The table below lists 10 crystals of three elements with their maximum zone-centre phonon frequency without LO shift, elastic constant C44 and elastic constant C12, all calculated with rev-vdW-DF2 in VASP 6.6.1.

```
crystal  structure  max. phonon at Γ, no LO shift (cm⁻¹)  C44 (GPa)  C12 (GPa)
TiPbBr6       P312                                 232.8       3.14         13
MnH2O2       P-3m1                                3607.3      23.62         55
WMo3S8       P-6m2                                 461.1      17.32         55
Si3SnO6         R3                                 665.5       5.52         79
LaTeCl      P6_3mc                                 186.3      20.59         32
PbIBr         P3m1                                 116.9       7.11         10
SnSeS        P-3m1                                 314.3       9.95         31
GaBN2        P-6m2                                1032.6      12.35        352
WMoS4        P-6m2                                 459.7      17.09         55
Sr2MgS3      P-3m1                                 311.3      41.70         40
```

For this set, knowing the elastic constant C44 tells you little about the elastic constant C12. Of all entries, Sr2MgS3 has the highest elastic constant C44 (41.70 GPa), while the elastic constant C44 of TiPbBr6 is lowest (3.14 GPa).